### Computed density and net spin moment per atom for crystals that contain gadolinium

Listed below are 10 crystals that contain gadolinium with their density and net spin moment per atom, all calculated with PBEsol using VASP 6.6.1.

| crystal | structure | density (g/cm³) | net moment per atom (μB) |
|---|---|---|---|
| GdN | NiAs type | 9.36 | 3.500 |
| GdBi | rock salt | 9.76 | 3.493 |
| GdNiSi | P4/nmm | 7.73 | 2.494 |
| GdZnSi | P-6m2 | 7.15 | 2.413 |
| GdMgCo4 | F-43m | 8.37 | 1.905 |
| GdNi2Si2 | I4/mmm | 7.46 | 1.425 |
| GdNi5 | P6/mmm | 9.51 | 1.376 |
| GdNbS4 | C2/c | 4.97 | 1.167 |
| GdMgIr4 | F-43m | 15.47 | 1.153 |
| GdMgNi4 | F-43m | 8.35 | 1.134 |

Among these crystals, the density is highest for GdMgIr4 (15.47 g/cm³) and lowest for GdNbS4 (4.97 g/cm³). In this set, the density does not follow the net spin moment per atom in any clear way. Crystals that contain magnesium, 3 in number, have a mean density of 10.73 g/cm³, while the rest average 7.99 g/cm³. Although GdMgIr4 and GdMgNi4 are close in net spin moment per atom (1.153 μB against 1.134 μB), their densities are 15.47 g/cm³ and 8.35 g/cm³.